**Worked example: density and mean nearest-neighbour distance of crystals that contain silver**

This exercise uses 13 crystals that contain silver. Their density and mean nearest-neighbour distance come from calculations with revPBE in GPAW. Note the mean atomic mass column. It is taken from the formula, not from the calculations.

```
crystal	density (g/cm³)	mean atomic mass (u)	mean nearest-neighbour distance (Å)
LiAgO (P4/mmm)	5.598	43.60	2.1253
NaAgO (P4/mmm)	4.752	48.95	2.2150
AgHgO (P4/mmm)	9.182	108.15	2.3167
BeAgAs (P6_3/mmc)	6.060	63.93	2.4843
AgPtMo6 (Pm-3)	11.403	109.83	2.5762
NiCu2Ag (F-43m)	8.999	73.41	2.6011
AgIr (P4/mmm)	15.279	150.05	2.7057
AgW3 (Fm-3m)	16.480	164.85	2.7840
AgPt (P4/mmm)	14.928	151.48	2.8060
AgPt3 (Cu3Au type)	17.770	173.28	2.8397
Ag3Pt (Cu3Au type)	12.317	129.67	2.9132
Y2MgAg2Sn (P3m1)	6.003	89.43	2.9279
Zr3Ag (Cu3Au type)	7.293	95.39	3.1317
```

- Of all the crystals, AgPt3 has the highest density. It is 17.770 g/cm³. At the other end stands NaAgO, with 4.752 g/cm³.
- The mean atomic mass and the density mostly rise together. A crystal with a higher mean atomic mass usually has a higher density.
- NaAgO has a higher mean atomic mass than LiAgO (48.95 u against 43.60 u). Yet its density is lower: 4.752 g/cm³ against 5.598 g/cm³.
- Consider the volumes. Each atom in NaAgO takes up 17.1 Å³, against 12.9 Å³ in LiAgO. That is why NaAgO is the less dense crystal even though its atoms are heavier. Density is mean atomic mass over volume per atom.
- 4 crystals in the table contain platinum. Their mean density is 14.104 g/cm³. The other crystals have a mean density of 8.850 g/cm³.